Comparing crystals that contain titanium by mean nearest-neighbour distance and formation energy

For 11 crystals that contain titanium we calculated the mean nearest-neighbour distance and formation energy with r2SCAN+SOC in the unnamed code, and the results are in the table below. The mean atomic mass is simply derived from the formula, so it does not depend on the calculations.

```
crystal	structure	mean atomic mass (u)	mean nearest-neighbour distance (Å)	formation energy (eV/atom)
TiNbC	P3m1	50.93	2.153	-0.6696
TiV2C	Cmcm	40.44	2.217	-0.4708
Ti3AlC2	P6_3/mmc	32.43	2.230	-0.9294
Ti3TaAl2N2	P3m1	50.82	2.273	-1.1746
Ti2Pd3WGe3	Amm2	90.75	2.536	-0.4278
Ti2AlW	P4_2/mmc	76.64	2.555	-0.1502
Ti3Pd	Pm-3n	62.51	2.594	-0.3505
Ti2VGe6	C222	64.72	2.624	-0.3034
TiTaAl5Mo	P4/mmm	57.46	2.765	-0.2945
TiTa	Cmmm	114.41	2.828	0.0714
Ti3Sn	P6_3/mmc	65.58	2.914	-0.3304
```

- On the whole, the formation energy and the mean nearest-neighbour distance go up together: a higher formation energy tends to come with a larger mean nearest-neighbour distance.
- Ti2AlW and Ti3Sn do not follow this. The formation energy of Ti2AlW is higher (-0.1502 eV/atom versus -0.3304 eV/atom), but its mean nearest-neighbour distance of 2.555 Å is smaller than the 2.914 Å of Ti3Sn.
- Of all crystals in the table, Ti3Sn has the largest mean nearest-neighbour distance (2.914 Å) and TiNbC the smallest mean nearest-neighbour distance (2.153 Å).